# Computed surface energy and density of states near the Fermi level in films that contain sulfur

This table gives calculated values of the surface energy and density of states near the Fermi level for 15 films that contain sulfur. The calculations used PBEsol as implemented in VASP.

```
crystal	crystal structure	film	surface energy (J/m²)	DOS within 0.2 eV of the Fermi level (states/eV per atom)
BaTaS3(10-10)	P6_3/mmc	17.7 Å	0.3	0.30
ScS(110)	rock salt	3.6 Å	1.2	1.01
PdSeS(001)	P2_1/c	11.6 Å	0.6	0.28
MoCS(010)	Cmc2_1	5.0 Å	0.0	0.30
V2Te2S(11-20)	P-6m2	3.8 Å	0.8	0.88
PtS2(001)	Pnnm	5.5 Å	0.5	0.60
PdS(11-20)	NiAs type	7.2 Å	0.6	0.56
NbS2(001)	rutile	8.2 Å	0.9	0.54
Nb2CS(11-20)	P6_3/mmc	8.2 Å	2.2	0.54
Cs2GeCS(11-20)	P-6m2	7.1 Å	-0.3	0.86
NbVS4(100)	Cmmm	4.1 Å	0.9	0.88
ScBS3(100)	I-4m2	5.1 Å	1.0	0.20
Pt6Te5S(010)	Cm	11.7 Å	1.0	0.36
TaHgS2(11-20)	R-3m	8.3 Å	0.6	0.23
BaNiS2(100)	P4/nmm	10.8 Å	0.7	0.55
```

Of the crystals in the table, ScS(110) has the highest density of states near the Fermi level at 1.01 states/eV per atom, and ScBS3(100) has the lowest, at 0.20 states/eV per atom. There is no obvious connection here between the density of states near the Fermi level and the surface energy. The density of states near the Fermi level does not settle the surface energy, as Nb2CS(11-20) and BaNiS2(100) show. Their density of states near the Fermi level is close (0.54 states/eV per atom against 0.55 states/eV per atom), while their surface energy is 2.2 J/m² against 0.7 J/m².